Using VASP 6.6.1 with PBE+U, maximum atomic spin moment and band gap on the k-point mesh were calculated for 11 crystals of space group Cmc2_1. The table gives the results. A gap below 0.1 eV counts as zero.

```
crystal     max. spin moment of an atom (μB)  gap on the k-point mesh (eV)
NiHg2OF4                                1.83                           1.0
SrMn4AlO7                               4.57                           0.2
Eu2ZnP2                                 6.73                           0.0
Li2VMn3O8                               3.85                           0.6
SrCrFeO4                                4.11                           1.6
SrFeF4                                  3.77                           3.4
VCd2BiO6                                0.00                           2.3
BaNb2Ni2O9                              1.56                           0.0
BaCoF4                                  2.78                           3.5
Ni3Sb2O7                                1.78                           0.0
SrCrCo4O7                               2.92                           0.7
```

No clear relation between band gap on the k-point mesh and maximum atomic spin moment shows up in this table.